## Point defects in crystals that contain lithium: defect formation energy and maximum shift of a host atom

All of the numbers in the following table come from calculations with PET-OMat-S, run in UPET 0.3.1. They give the defect formation energy and maximum shift of a host atom of 17 point defects in crystals that contain lithium.

```json
[
  {"crystal": "LiInTe2", "crystal structure": "P3m1", "defect": "In vacancy, cell of 35 atoms", "defect formation energy (eV)": 1.772, "max. shift of a host atom (Å)": 1.450},
  {"crystal": "LiAlAg2", "crystal structure": "Heusler", "defect": "Ag vacancy, cell of 31 atoms", "defect formation energy (eV)": 0.928, "max. shift of a host atom (Å)": 0.149},
  {"crystal": "LiMn2InTe4", "crystal structure": "I-42m", "defect": "Mn vacancy, cell of 31 atoms", "defect formation energy (eV)": 1.021, "max. shift of a host atom (Å)": 0.151},
  {"crystal": "Li6BiSb", "crystal structure": "R-3m", "defect": "Bi-on-Sb antisite, −0.5% biaxial strain in the (0001) plane, cell of 32 atoms", "defect formation energy (eV)": 0.473, "max. shift of a host atom (Å)": 0.031},
  {"crystal": "Li3Mg2", "crystal structure": "C2/m", "defect": "Li-on-Mg antisite, cell of 35 atoms", "defect formation energy (eV)": -0.074, "max. shift of a host atom (Å)": 0.082},
  {"crystal": "SrLiN", "crystal structure": "P4_2/mmc", "defect": "Sr interstitial, cell of 25 atoms", "defect formation energy (eV)": 2.897, "max. shift of a host atom (Å)": 1.311},
  {"crystal": "LiAl2Ir", "crystal structure": "Heusler", "defect": "Ir vacancy, cell of 31 atoms", "defect formation energy (eV)": 3.118, "max. shift of a host atom (Å)": 0.050},
  {"crystal": "LiSi2N3", "crystal structure": "Cmc2_1", "defect": "H interstitial, cell of 37 atoms", "defect formation energy (eV)": 0.612, "max. shift of a host atom (Å)": 0.579},
  {"crystal": "LiHg3", "crystal structure": "P6_3/mmc", "defect": "Hg-on-Li antisite, cell of 24 atoms", "defect formation energy (eV)": 0.403, "max. shift of a host atom (Å)": 0.208},
  {"crystal": "LiNbS2", "crystal structure": "P6_3/mmc", "defect": "Nb vacancy, cell of 31 atoms", "defect formation energy (eV)": 4.566, "max. shift of a host atom (Å)": 0.146},
  {"crystal": "LiGa", "crystal structure": "Fd-3m", "defect": "Ga-on-Li antisite, cell of 32 atoms", "defect formation energy (eV)": 2.018, "max. shift of a host atom (Å)": 0.035},
  {"crystal": "LiSnCl3", "crystal structure": "R3c", "defect": "Li interstitial, cell of 31 atoms", "defect formation energy (eV)": -0.652, "max. shift of a host atom (Å)": 1.708},
  {"crystal": "Sr3LiSbO6", "crystal structure": "R-3c", "defect": "Sr vacancy, cell of 43 atoms", "defect formation energy (eV)": 7.777, "max. shift of a host atom (Å)": 0.538},
  {"crystal": "LiSb", "crystal structure": "P4/mmm", "defect": "Sb-on-Li antisite, cell of 32 atoms", "defect formation energy (eV)": 2.701, "max. shift of a host atom (Å)": 0.091},
  {"crystal": "Li3NbTe2S2", "crystal structure": "Cmm2", "defect": "S-on-Te antisite, cell of 32 atoms", "defect formation energy (eV)": -0.990, "max. shift of a host atom (Å)": 0.358},
  {"crystal": "Ca4LiGaAs4", "crystal structure": "Cm", "defect": "Li interstitial, cell of 31 atoms", "defect formation energy (eV)": -0.511, "max. shift of a host atom (Å)": 0.566},
  {"crystal": "LiCl", "crystal structure": "rock salt", "defect": "Cl vacancy, cell of 53 atoms", "defect formation energy (eV)": -0.164, "max. shift of a host atom (Å)": 0.255}
]
```

If we sort the table by maximum shift of a host atom, the Li interstitial in LiSnCl3 comes out on top with 1.708 Å, and the Bi-on-Sb antisite in Li6BiSb sits at the bottom with 0.031 Å. If we compare the defect formation energy with the maximum shift of a host atom, no clear pattern appears in these data. The defect energies shown are for neutral defects, with atoms exchanged with the pure elements.